### Minimum direct gap and effective hole mass, computed for crystals of four elements

This table covers 6 crystals of four elements. Their minimum direct gap and effective hole mass were calculated with LDA using SIESTA. The crystal structures had been relaxed with r2SCAN+rVV10 before these calculations.

```
crystal     structure  minimum direct gap (eV)  hole mass (mₑ)
GeBiSbTe4        C2/m                    0.485           0.110
GeBi3SbTe7       P3m1                    0.475           0.128
SnBiSbTe4        R-3m                    0.380           0.144
NbSn2BiO6          R3                    2.351           0.599
Mg2ZnGe3O6         Pm                    1.780           1.202
GeSnPb2F8        P4mm                    3.435           3.073
```

In this set the effective hole mass is largest for GeSnPb2F8 (3.073 mₑ) and smallest for GeBiSbTe4 (0.110 mₑ). A larger effective hole mass goes, on the whole, with a larger minimum direct gap. Against the trend, SnBiSbTe4 combines a larger effective hole mass than GeBiSbTe4 (0.144 mₑ versus 0.110 mₑ) with a smaller minimum direct gap (0.380 eV versus 0.485 eV). Among the 3 crystals that contain tellurium, the effective hole mass averages 0.127 mₑ. The remaining crystals average 1.625 mₑ.